Mean nearest-neighbour distance, density of states near the Fermi level and surface energy of films that contain aluminium: calculated values

We calculated the mean nearest-neighbour distance, density of states near the Fermi level and surface energy of 9 films that contain aluminium with PBEsol, using GPAW, and collected the results in the table below.

<table>
<tr><th>crystal</th><th>crystal structure</th><th>film</th><th>mean nearest-neighbour distance (Å)</th><th>DOS within 0.2 eV of the Fermi level (states/eV per atom)</th><th>surface energy (J/m²)</th></tr>
<tr><td>AlCu(101)</td><td>P4/mmm</td><td>10.7 Å</td><td>2.5644</td><td>0.240</td><td>0.8</td></tr>
<tr><td>AlPd(110)</td><td>CsCl type</td><td>6.5 Å</td><td>2.5890</td><td>0.422</td><td>1.4</td></tr>
<tr><td>Al5Cu3Ag2(010)</td><td>C2/m</td><td>4.1 Å</td><td>2.5355</td><td>0.465</td><td>1.2</td></tr>
<tr><td>YAl(110)</td><td>CsCl type</td><td>12.6 Å</td><td>3.0726</td><td>0.522</td><td>1.3</td></tr>
<tr><td>Al3Co(111)</td><td>Cu3Au type</td><td>6.5 Å</td><td>2.5822</td><td>0.660</td><td>1.0</td></tr>
<tr><td>LaAl2Pd2(100)</td><td>P4/nmm</td><td>6.6 Å</td><td>2.5934</td><td>0.704</td><td>1.3</td></tr>
<tr><td>AlWAs(110)</td><td>I4mm</td><td>4.6 Å</td><td>2.5508</td><td>0.893</td><td>1.8</td></tr>
<tr><td>NbAl6W(010)</td><td>C2/m</td><td>3.9 Å</td><td>2.6125</td><td>0.929</td><td>2.1</td></tr>
<tr><td>AlCo(11-20)</td><td>R-3m</td><td>5.4 Å</td><td>2.3941</td><td>1.006</td><td>2.1</td></tr>
</table>

The extremes of the density of states near the Fermi level were 1.006 states/eV per atom for AlCo(11-20) and 0.240 states/eV per atom for AlCu(101). The surface energy tended to rise with the density of states near the Fermi level. The tendency did not hold for Al3Co(111) compared with AlPd(110): with a higher density of states near the Fermi level (0.660 states/eV per atom against 0.422 states/eV per atom), Al3Co(111) had a lower surface energy, 1.0 J/m² against 1.4 J/m².